Computed band gap, ionisation energy and electron affinity for a set of films with (100) faces

Here the band gap, ionisation energy and electron affinity of 12 films with (100) faces are shown. Each value was calculated in VASP 6.6.1, with r2SCAN+D3(BJ) as the method. For the relaxation of the crystal structures, which was done before these calculations, PBEsol had been used.

```
crystal          crystal structure                     film  band gap (eV)  ionisation energy (eV)  electron affinity (eV)
MgSiO3(100)                      –   12 Å, O at the surface          5.319                     8.1                    2.76
SiO2(100)                 P4_32_12                   10.1 Å          2.905                     7.1                    4.24
Mg2Si2SO5(100)                   –   12 Å, S at the surface          3.076                     6.1                    3.05
MgZnO2(100)                 Pmn2_1                    9.8 Å          2.619                     5.9                    3.32
NaN3(100)                     C2/m                   17.7 Å          4.498                     5.7                    1.24
Al2Ga2InP5(100)              I-4m2                    5.9 Å          0.414                     5.5                    5.05
Zn5TeSe2S2(100)               Imm2                    8.0 Å          2.003                     5.4                    3.44
In3SbP2(100)                  Imm2                    8.6 Å          1.388                     5.2                    3.81
Ga3SbAs2(100)                I-4m2                    8.2 Å          0.921                     4.9                    3.94
Be2Cd3TeS4(100)              I-4m2                    3.9 Å          1.691                     4.5                    2.85
Mg2Si2SeO5(100)                  –  12 Å, Se at the surface          1.237                     4.2                    2.92
LaZnSbO(100)                     –   8 Å, Sb at the surface          0.767                     3.1                    2.30
```

Of all crystals in the table, MgSiO3(100) has the highest ionisation energy, 8.1 eV, while LaZnSbO(100) has the lowest ionisation energy, 3.1 eV. A larger band gap mostly goes with a higher ionisation energy in this table, but not in every case.

Not all crystals follow the trend, as Be2Cd3TeS4(100) and Al2Ga2InP5(100) show. The band gap is larger for Be2Cd3TeS4(100) (1.691 eV versus 0.414 eV), but the ionisation energy of Be2Cd3TeS4(100), 4.5 eV, is lower than that of Al2Ga2InP5(100), 5.5 eV. Another exception is seen when NaN3(100) is compared with SiO2(100). Although the band gap of NaN3(100) is larger (4.498 eV versus 2.905 eV), the ionisation energy of NaN3(100) is lower, with 5.7 eV against 7.1 eV.